## Point defects in crystals that contain sulfur: maximum atomic spin moment and gap between filled and empty levels

Listed are 8 point defects in crystals that contain sulfur and their maximum atomic spin moment and gap between filled and empty levels. The calculations used r2SCAN+rVV10 and were carried out in VASP 6.6.1.

```
crystal    crystal structure                                            defect  max. spin moment of an atom (μB)  gap between filled and empty levels (eV)
SnS2                  P6_3mc                        Au-doped, cell of 54 atoms                              0.21                                       0.4
PtS2               CdI2 type                        Bi-doped, cell of 27 atoms                              0.09                                       0.1
Sb2S3                   Pnma                         V-doped, cell of 40 atoms                              1.92                                       0.5
NiPS3                   C2/m  Ni-on-S antisite (site 2 of 2), cell of 30 atoms                              1.36                                       0.9
MoS2                P6_3/mmc                        Co-doped, cell of 24 atoms                              1.79                                       0.0
ZrS2               CdI2 type                        Ge-doped, cell of 27 atoms                              0.55                                       0.0
CdCu2GeS4             Pmn2_1                                          12.5% Br                              0.21                                       0.0
ZrPtTeS3                P3m1                        Fe-doped, cell of 24 atoms                              3.36                                       0.0
```

The gap between filled and empty levels does not follow the maximum atomic spin moment in any consistent way here.